For 9 crystals of two elements I ran PBEsol calculations in VASP 6.6.1. The table gives the resulting Fermi velocity, volume per atom, formation energy and density of states near the Fermi level.

```json
[
  {"crystal": "CeZn2 (P6/mmm)", "mean Fermi velocity (×10⁵ m/s)": 1.84, "volume per atom (Å³)": 19.102, "formation energy (eV/atom)": -0.2423, "DOS within 0.2 eV of the Fermi level (states/eV per atom)": 1.95},
  {"crystal": "PtGe (zinc blende)", "mean Fermi velocity (×10⁵ m/s)": 9.45, "volume per atom (Å³)": 21.366, "formation energy (eV/atom)": -0.1211, "DOS within 0.2 eV of the Fermi level (states/eV per atom)": 0.42},
  {"crystal": "Cu3Pt (I4/mmm)", "mean Fermi velocity (×10⁵ m/s)": 7.24, "volume per atom (Å³)": 12.371, "formation energy (eV/atom)": -0.1174, "DOS within 0.2 eV of the Fermi level (states/eV per atom)": 0.34},
  {"crystal": "IrSi (zinc blende)", "mean Fermi velocity (×10⁵ m/s)": 8.37, "volume per atom (Å³)": 18.646, "formation energy (eV/atom)": -0.0927, "DOS within 0.2 eV of the Fermi level (states/eV per atom)": 0.38},
  {"crystal": "InTe (zinc blende)", "mean Fermi velocity (×10⁵ m/s)": 4.03, "volume per atom (Å³)": 41.486, "formation energy (eV/atom)": -0.0203, "DOS within 0.2 eV of the Fermi level (states/eV per atom)": 0.84},
  {"crystal": "Ni3Cu (Cmmm)", "mean Fermi velocity (×10⁵ m/s)": 2.27, "volume per atom (Å³)": 10.578, "formation energy (eV/atom)": 0.0270, "DOS within 0.2 eV of the Fermi level (states/eV per atom)": 1.34},
  {"crystal": "PtRh3 (Imm2)", "mean Fermi velocity (×10⁵ m/s)": 3.17, "volume per atom (Å³)": 13.938, "formation energy (eV/atom)": 0.0511, "DOS within 0.2 eV of the Fermi level (states/eV per atom)": 1.80},
  {"crystal": "Co3Ir (P-6m2)", "mean Fermi velocity (×10⁵ m/s)": 2.64, "volume per atom (Å³)": 11.610, "formation energy (eV/atom)": 0.0765, "DOS within 0.2 eV of the Fermi level (states/eV per atom)": 1.24},
  {"crystal": "TaHg3 (Cu3Au type)", "mean Fermi velocity (×10⁵ m/s)": 6.26, "volume per atom (Å³)": 19.419, "formation energy (eV/atom)": 0.3033, "DOS within 0.2 eV of the Fermi level (states/eV per atom)": 0.32}
]
```

A higher Fermi velocity tends to go with a lower density of states near the Fermi level, though not in every case. Compare PtGe and TaHg3. The Fermi velocity of PtGe is higher (9.45 ×10⁵ m/s against 6.26 ×10⁵ m/s), but its density of states near the Fermi level, 0.42 states/eV per atom, is higher than that of TaHg3, 0.32 states/eV per atom. Of all entries, CeZn2 has the highest density of states near the Fermi level (1.95 states/eV per atom) and TaHg3 the lowest (0.32 states/eV per atom).